Calculated volume per atom, band gap and density for crystals that contain oxygen

For 7 crystals that contain oxygen, the volume per atom, band gap and density were calculated with PBE+D3(BJ) using Quantum ESPRESSO, and the results are collected in the table below.

```
crystal,structure,volume per atom (Å³),band gap (eV),density (g/cm³)
P2O3,Pccn,14.3,2.0,2.558
ZnPO3,R3,14.5,1.9,3.309
MgZnO2,Pmc2_1,12.0,2.1,4.226
AgNO2,Imm2,14.0,1.3,4.561
Sr2CaCu2Bi2O8,I4/mmm,14.3,0.0,6.879
CdAg2GeO4,P-3m1,13.0,0.0,7.447
CdAu2GeO4,P-3m1,13.5,0.0,9.876
```

Crystals with a higher density tend to have a smaller band gap, although the trend is not perfect. The trend does not hold everywhere. Compare MgZnO2 and P2O3, with a density of 4.226 g/cm³ and 2.558 g/cm³ respectively. Although MgZnO2 has the higher density, its band gap of 2.1 eV is larger than the 2.0 eV found for P2O3.